For 11 crystals of space group P-3m1 that contain oxygen, the band gaps were calculated with PBE using Quantum ESPRESSO. The results are given below. The column of mean atomic mass follows from composition alone.

```
crystal,band gap (eV),mean atomic mass (u)
Ca9Ge2SnO3,0.0,45
Ni2CuO3,0.0,38
NaFe2O3,0.0,30
Li2MgSiO4,0.0,16
K2CoNiO4,0.0,32
AlGaAg2O4,1.0,47
HfAl2PbO6,1.3,54
Ga2O3,2.6,37
K2Si2Sn2O7,2.7,37
K3ScV2O8,3.1,28
K2Si2Ge2O7,3.6,30
```

Averaged over the 4 crystals that contain potassium, the band gap is 2.4 eV, against 0.7 eV for the rest. The band gap varies without clear dependence on the mean atomic mass in this table.